### Calculated values: static permittivity, electronic permittivity and effective electron mass of crystals of space group P3m1

This table covers 9 crystals of space group P3m1. Their static permittivity, electronic permittivity and effective electron mass were obtained from calculations with PBEsol in VASP.

| crystal | static relative permittivity | electronic relative permittivity | electron mass (mₑ) |
|---|---|---|---|
| Al2CS | 11.59 | 7.23 | 0.367 |
| AlGa2P3 | 11.96 | 9.84 | 0.359 |
| NaLi5P2 | 12.14 | 6.92 | 0.344 |
| Sc2GaN3 | 12.60 | 6.78 | 0.314 |
| Si2SnC3 | 11.49 | 7.89 | 0.309 |
| Al2GaN3 | 9.02 | 4.98 | 0.280 |
| Zn2BeS3 | 8.56 | 5.81 | 0.217 |
| Mg2Zn2SeS3 | 8.15 | 5.28 | 0.191 |
| BeCd2S3 | 9.91 | 6.05 | 0.178 |

Where the static permittivity is higher, the effective electron mass is usually larger too. Take Sc2GaN3 and Al2CS. The static permittivity of Sc2GaN3 is higher, 12.60 against 11.59, but its effective electron mass, 0.314 mₑ, is smaller than that of Al2CS, 0.367 mₑ. Al2CS shows the largest effective electron mass in the table (0.367 mₑ), while BeCd2S3 shows the smallest effective electron mass (0.178 mₑ). The 4 crystals that contain sulfur have a mean effective electron mass of 0.238 mₑ. For the others, the mean is 0.321 mₑ.